SevenNet-l3i5 calculations in SevenNet 0.13.0 gave the Debye temperature and Young's modulus listed here for 7 crystals that contain gallium.

```
crystal               elastic Debye temperature (K)  Young's modulus (GPa)
Ga2Au (antifluorite)                           82.5                   11.9
AlGa2InSe6 (Cm)                               167.0                   27.1
TiMnGa2 (Cmmm)                                329.7                  106.8
Li2AlGaO4 (C2/m)                              692.9                  194.2
Y2Sc2GaN5 (R3m)                               586.7                  231.9
Ga3AlN4 (C2/m)                                607.8                  250.8
Al3GaO6 (R-3)                                 783.5                  270.2
```

In Young's modulus, the table spanned 11.9 GPa (Ga2Au) to 270.2 GPa (Al3GaO6). On the whole, a higher Young's modulus went with a higher Debye temperature in this table. Against this tendency, Y2Sc2GaN5 had a higher Young's modulus than Li2AlGaO4 (231.9 GPa and 194.2 GPa) but a lower Debye temperature (586.7 K and 692.9 K).